**Density, maximum zone-centre phonon frequency without LO shift and volume per atom for a set of crystals that contain rhodium**

The density, maximum zone-centre phonon frequency without LO shift and volume per atom in the following table were computed in GPAW with PBE, for 11 crystals that contain rhodium.

<table>
<tr><th>crystal</th><th>structure</th><th>density (g/cm³)</th><th>max. phonon at Γ, no LO shift (cm⁻¹)</th><th>volume per atom (Å³)</th></tr>
<tr><td>Al4CuRh</td><td>I422</td><td>4.94</td><td>339</td><td>15.38</td></tr>
<tr><td>Al2Rh</td><td>P4/mmm</td><td>5.08</td><td>354</td><td>17.10</td></tr>
<tr><td>Al3Rh</td><td>Cu3Au type</td><td>5.22</td><td>354</td><td>14.62</td></tr>
<tr><td>Li2GaRh</td><td>F-43m</td><td>5.69</td><td>425</td><td>13.60</td></tr>
<tr><td>LiRhO2</td><td>R-3m</td><td>5.98</td><td>486</td><td>9.84</td></tr>
<tr><td>Al2NiRh</td><td>P4/mmm</td><td>6.92</td><td>384</td><td>12.93</td></tr>
<tr><td>Co2Rh</td><td>CdI2 type</td><td>9.91</td><td>279</td><td>12.33</td></tr>
<tr><td>CoRh</td><td>P3m1</td><td>10.52</td><td>276</td><td>12.77</td></tr>
<tr><td>CuRh2Sn</td><td>Heusler</td><td>10.67</td><td>197</td><td>15.10</td></tr>
<tr><td>Co2RhRu</td><td>P4/mmm</td><td>10.77</td><td>250</td><td>12.40</td></tr>
<tr><td>CrRh3</td><td>Cu3Au type</td><td>10.94</td><td>222</td><td>13.69</td></tr>
</table>

The maximum zone-centre phonon frequency without LO shift ranges from 197 cm⁻¹ for CuRh2Sn to 486 cm⁻¹ for LiRhO2. As a rule, a higher maximum zone-centre phonon frequency without LO shift goes with a lower density in this table, with some exceptions.

This does not hold for LiRhO2 and Al4CuRh. Although LiRhO2 has a higher maximum zone-centre phonon frequency without LO shift, 486 cm⁻¹ against 339 cm⁻¹, its density of 5.98 g/cm³ is higher than the 4.94 g/cm³ of Al4CuRh. Of Li2GaRh and Al2Rh, Li2GaRh has the higher maximum zone-centre phonon frequency without LO shift, 425 cm⁻¹ to 354 cm⁻¹, and still its density (5.69 g/cm³) is higher than that of Al2Rh (5.08 g/cm³). So this pair breaks the tendency too. The 3 crystals that contain cobalt have a mean maximum zone-centre phonon frequency without LO shift of 268 cm⁻¹, the others one of 345 cm⁻¹.